# Crystals of space group P-3m1 that contain scandium: volumes per atom

For 17 crystals of space group P-3m1 that contain scandium we calculated the volumes per atom with PBEsol, using VASP. The results are collected in the table below. The column for mean atomic mass requires no calculation, since it is fixed by the formula of each crystal.

```
crystal     mean atomic mass (u)  volume per atom (Å³)
LaSc2TiO6                   37.3                13.130
Na2ScInO4                   33.7                14.655
Sc2BN3                      23.8                 9.227
YScAl2O6                    28.4                10.996
Lu2Mg3Sc                    78.0                24.132
La2ScTl9                   180.2                26.442
ScTi2Ru3                    74.0                14.651
YScGa2O6                    36.9                11.631
Sc3Sb2S                     68.4                21.822
La2ScIn9                   113.0                24.812
Sc3Au2Rh                   105.3                18.076
Sc5VN6                      30.0                10.618
Cs2ScCuCl6                  58.7                26.878
Sc2C                        34.0                17.590
Sc2CF2                      28.0                12.685
YScIn2O6                    45.9                13.445
Sc5TiN6                     29.7                10.806
```

Of the crystals considered, Cs2ScCuCl6 has the largest volume per atom, at 26.878 Å³, whereas Sc2BN3, at 9.227 Å³, has the smallest. In general, the mean atomic mass tends to be higher where the volume per atom is larger.

This tendency is not without exceptions. Cs2ScCuCl6 has a larger volume per atom than Sc3Au2Rh (26.878 Å³ against 18.076 Å³), yet its mean atomic mass is lower (58.7 u against 105.3 u). La2ScTl9 and Cs2ScCuCl6 are almost indistinguishable in volume per atom (26.442 Å³ against 26.878 Å³), yet their mean atomic mass differs substantially, being 180.2 u for La2ScTl9 and 58.7 u for Cs2ScCuCl6.